**Films that contain niobium and their calculated mean nearest-neighbour distance, surface energy and work function**

This table contains the mean nearest-neighbour distance, surface energy and work function of 15 films that contain niobium. All values were obtained from calculations with PBEsol in GPAW.

```
crystal          crystal structure    film  mean nearest-neighbour distance (Å)  surface energy (J/m²)  work function (eV)
Nb2CN(10-10)                 P-3m1   5.2 Å                               2.1155                   2.59               3.546
Ta2NbC3(010)                  Immm   6.7 Å                               2.1489                   1.79               3.562
TaNbC(11-20)                  P3m1   7.8 Å                               2.1124                   3.54               3.564
NbN(10-10)               NiAs type   5.1 Å                               2.1126                   2.50               3.607
Nb2AlC(11-20)             P6_3/mmc   7.7 Å                               2.2768                   2.91               3.609
ScNbGa2(110)                P4/mmm   8.2 Å                               2.8074                   1.40               3.832
HfTi2Nb3C6(100)               C2/m   6.6 Å                               2.1579                   1.82               3.865
NbW(100)                      Cmmm   6.4 Å                               2.6425                   3.78               3.959
Ta2NbV2C5(001)                Immm  23.0 Å                               2.1384                   3.79               4.217
NbGe2(0001)                 P6_222   6.8 Å                               2.6681                   2.04               4.235
NbSi2(0001)                 P6_422   4.4 Å                               2.5647                   2.36               4.403
NbMnP(010)                    Pnma   7.1 Å                               2.3711                   2.90               4.434
NbWSi2Ge2(100)                C2/m   4.1 Å                               2.5379                   1.90               4.443
Ta2NbIr(110)               Heusler   9.0 Å                               2.6924                   2.78               4.698
TaNb(010)                     Cmmm  11.6 Å                               2.7754                   2.47               4.735
```

A tendency can be observed for the mean nearest-neighbour distance to be larger in crystals whose work function is larger, though not without exceptions. The tendency does not hold for NbMnP(010) and ScNbGa2(110). The work function is 4.434 eV for NbMnP(010) and 3.832 eV for ScNbGa2(110), but the mean nearest-neighbour distance of NbMnP(010), 2.3711 Å, is smaller than the 2.8074 Å of ScNbGa2(110). The largest mean nearest-neighbour distance in the table belongs to ScNbGa2(110), at 2.8074 Å, while the smallest is that of TaNbC(11-20), at 2.1124 Å.